### Computed mean nearest-neighbour distance, formation energy and effective hole mass for crystals of space group P-1

Here we look at 10 crystals of space group P-1. For each one, the mean nearest-neighbour distance, formation energy and effective hole mass were computed with PBEsol, using VASP, and the results are collected in the table.

| crystal | mean nearest-neighbour distance (Å) | formation energy (eV/atom) | hole mass (mₑ) |
|---|---|---|---|
| Sc6Al3GaIn2N12 | 2.1520 | −1.280 | 0.695 |
| Sc6Al3Ga2InN12 | 2.1315 | −1.326 | 0.630 |
| Sc3Al2InN6 | 2.1099 | −1.368 | 0.473 |
| VCdBiO6 | 1.8952 | −1.486 | 1.492 |
| SrCaMg2O8 | 1.7262 | −1.878 | 1.354 |
| SiGeSn2O8 | 1.8576 | −1.977 | 1.413 |
| SiGe2SnO8 | 1.8454 | −1.984 | 1.319 |
| Zr7P4O8 | 2.1933 | −2.403 | 0.972 |
| ZrSi2GeO8 | 1.8148 | −2.622 | 1.607 |
| Hf2SiGeO8 | 1.8591 | −2.870 | 1.980 |

For formation energy, the table runs from −2.870 eV/atom for Hf2SiGeO8 up to −1.280 eV/atom for Sc6Al3GaIn2N12. There is a tendency here, though not a strict law. A higher formation energy generally goes with a smaller effective hole mass.

Not every pair follows this rule. VCdBiO6 has a higher formation energy than Zr7P4O8 (−1.486 eV/atom against −2.403 eV/atom), yet its effective hole mass is larger: 1.492 mₑ against 0.972 mₑ. Group the crystals by whether they contain indium. The 3 that do have a mean formation energy of −1.325 eV/atom, the others one of −2.174 eV/atom.